Listed below are 8 films with (110) faces, each with its mean nearest-neighbour distance and minimum direct gap, all calculated with PBE as implemented in VASP.

```
crystal           crystal structure                     film  mean nearest-neighbour distance (Å)  minimum direct gap (eV)
SiSe2(110)                    I-42d                   10.0 Å                               2.2472                     1.95
ZnSiP2(110)                   I-42d                   13.4 Å                               2.2720                     1.06
GaN(110)                zinc blende                    9.6 Å                               1.9247                     1.53
Pb3SeS2(110)                 I4/mmm                   12.2 Å                               2.8186                     1.15
Li5Zn7Ag2P7(110)                  –  14 Å, Ag at the surface                               2.4689                     0.57
Ga5Sb3As2(110)                    –  11 Å, As at the surface                               2.5906                     0.44
BN(110)                 zinc blende                    6.4 Å                               1.5127                     2.56
LiPN2(110)                    I-42d                    9.7 Å                               1.7190                     3.08
```

The mean nearest-neighbour distance and the minimum direct gap move in opposite directions in most cases, though not in every pair of crystals. Pb3SeS2(110) departs from this trend. Its mean nearest-neighbour distance is larger than that of Li5Zn7Ag2P7(110) (2.8186 Å against 2.4689 Å), yet its minimum direct gap is larger (1.15 eV against 0.57 eV). Of the crystals in the table, 3 contain nitrogen. Their mean minimum direct gap is 2.39 eV, while that of the remaining crystals is 1.03 eV. The minimum direct gap ranges from 0.44 eV for Ga5Sb3As2(110) to 3.08 eV for LiPN2(110).